Using PBE in VASP, the maximum gap near the Fermi level, change in volume per atom and distance to the site's neighbours were calculated for 8 point defects in crystals that contain gallium, and the results are tabulated below.

```
crystal	crystal structure	defect	max. gap near the Fermi level (eV)	change in volume (%)	mean distance to neighbours (Å)
Ga4In3As2P5	Cm	16.7% Sn	0.3	1.2	2.63
GaAlAs2	P3m1	Sn-doped, cell of 36 atoms	0.3	1.6	2.64
Al3Ga3AsP5	Cm	Pb-doped, cell of 24 atoms	0.4	3.5	2.69
Al4GaSb2As3	R3m	Be-doped, cell of 30 atoms	0.5	-2.1	2.40
AlGaIn2N4	Pm	Mg-doped, cell of 32 atoms	0.7	1.2	2.14
Ga4Ag4TeSeS6	P1	25% Mg	0.9	1.3	2.48
Al2GaInN4	I-4	Sn-doped, cell of 32 atoms	1.5	3.4	2.11
GaAlN2	P3m1	Mg-doped, cell of 32 atoms	2.6	1.3	2.05
```

Where the distance to the site's neighbours is larger, the maximum gap near the Fermi level is mostly smaller. For Pb-doped Al3Ga3AsP5 and Ga4In3As2P5 with 16.7% Sn the order is different: Pb-doped Al3Ga3AsP5 has the larger distance to the site's neighbours (2.69 Å versus 2.63 Å), while its maximum gap near the Fermi level (0.4 eV) is larger than that of Ga4In3As2P5 with 16.7% Sn (0.3 eV). Splitting the table, the 3 crystals that contain nitrogen give a mean distance to the site's neighbours of 2.10 Å, and the rest give 2.57 Å. The distance to the site's neighbours of Pb-doped Al3Ga3AsP5 is the largest in the table, at 2.69 Å, and that of Mg-doped GaAlN2 the smallest, at 2.05 Å.